The table lists lattice thermal conductivity at 300 K, minimum optical phonon frequency, maximum zone-centre phonon frequency without LO shift and minimum direct gap for 8 crystals of three elements. We compute all values with PBEsol in VASP.

| crystal | lattice thermal conductivity at 300 K (W/(m K)) | min. optical phonon at Γ (cm⁻¹) | max. phonon at Γ, no LO shift (cm⁻¹) | minimum direct gap (eV) |
|---|---|---|---|---|
| AlB2Sb3 (I-4m2) | 42.71 | 59.0 | 562 | 0.182 |
| B4AsN3 (P-43m) | 54.00 | 365.2 | 1139 | 0.406 |
| Mg2SiS4 (spinel) | 8.98 | 101.8 | 466 | 1.191 |
| KBiTe2 (R-3m) | 1.81 | 69.2 | 130 | 1.256 |
| MgZn5Se6 (Pmm2) | 12.12 | 50.9 | 302 | 1.389 |
| MgCdTe2 (I-42d) | 4.55 | 39.0 | 256 | 1.503 |
| SrBi2O6 (P-31m) | 5.05 | 81.7 | 559 | 1.546 |
| InAsS4 (I-4) | 1.55 | 70.0 | 401 | 2.098 |

InAsS4 has the largest minimum direct gap in the table, at 2.098 eV, and AlB2Sb3 the smallest, at 0.182 eV. We see a general tendency for a larger minimum direct gap to go with a lower lattice thermal conductivity at 300 K. SrBi2O6 and KBiTe2 do not fit the tendency. With the larger minimum direct gap (1.546 eV against 1.256 eV), SrBi2O6 still has the higher lattice thermal conductivity at 300 K (5.05 W/(m K) against 1.81 W/(m K)).